The change in volume per atom and density of states near the Fermi level of point defects in crystals that contain hafnium, as calculated

The table lists change in volume per atom and density of states near the Fermi level for 10 point defects in crystals that contain hafnium. I calculated every value with PBEsol, running the unnamed code.

```
crystal        crystal structure                      defect  change in volume (%)  DOS within 0.4 eV of the Fermi level (states/eV per atom)
HfNb2                      P-3m1                    16.7% Mn                -2.861                                                      1.295
Sr2HfRuO6                   I4/m  Na-doped, cell of 30 atoms                -0.802                                                      0.270
HfFe2                cubic Laves                    12.5% Zr                 0.216                                                      0.888
HfC                    rock salt                      3.7% F                 0.462                                                      0.174
Hf3VN4                      Cmmm   C-doped, cell of 32 atoms                 0.554                                                      0.366
ZrHf4Ti2IrSi8                 Pm  Al-doped, cell of 32 atoms                 0.579                                                      0.423
HfN                    rock salt  Au-doped, cell of 54 atoms                 0.853                                                      0.266
HfTi2CN2                    Imm2  Sn-doped, cell of 30 atoms                 2.172                                                      0.335
HfTa2C3                   I4/mmm   P-doped, cell of 30 atoms                 2.881                                                      0.308
HfTi7N4                     Amm2   S-doped, cell of 24 atoms                 4.203                                                      0.514
```

For these crystals, the change in volume per atom does not follow the density of states near the Fermi level in any obvious way. Of all the crystals here, S-doped HfTi7N4 has the largest change in volume per atom (4.203 %) and HfNb2 with 16.7% Mn the smallest (-2.861 %).